The table below lists the ionisation energy and minimum direct gap of 11 films that contain carbon. All values were calculated with r2SCAN in the unnamed plane-wave code. The crystal structures used here had been relaxed beforehand with PBE.

\begin{tabular}{lrrrr}
\hline
crystal & crystal structure & film & ionisation energy (eV) & minimum direct gap (eV) \\
\hline
ZrCdSeC(11-20) & P3m1 & 8.0 Å & 4.7 & 1.3 \\
In2CO(11-20) & R3m & 3.7 Å & 5.2 & 1.3 \\
Si3Ge2Sn2C3(11-20) & R3m & 3.6 Å & 5.0 & 0.9 \\
Al4SiC2(11-20) & R-3m & 7.1 Å & 4.2 & 0.8 \\
SiSnC2(11-20) & P6\_3mc & 8.4 Å & 4.8 & 0.5 \\
Si2GeC(100) & Pmn2\_1 & 12.4 Å & 5.2 & 0.5 \\
NbSiC2(11-20) & P3m1 & 4.8 Å & 4.7 & 0.4 \\
Ge3C(11-20) & P-6m2 & 7.3 Å & 4.6 & 0.4 \\
HgSnCO(11-20) & R3m & 14.5 Å & 5.5 & 0.3 \\
Si2Ge5C3(11-20) & R3m & 6.9 Å & 4.7 & 0.3 \\
Ga2CO(11-20) & P3m1 & 6.7 Å & 5.3 & 0.2 \\
\hline
\end{tabular}

We find no clear connection between the minimum direct gap and the ionisation energy for these crystals.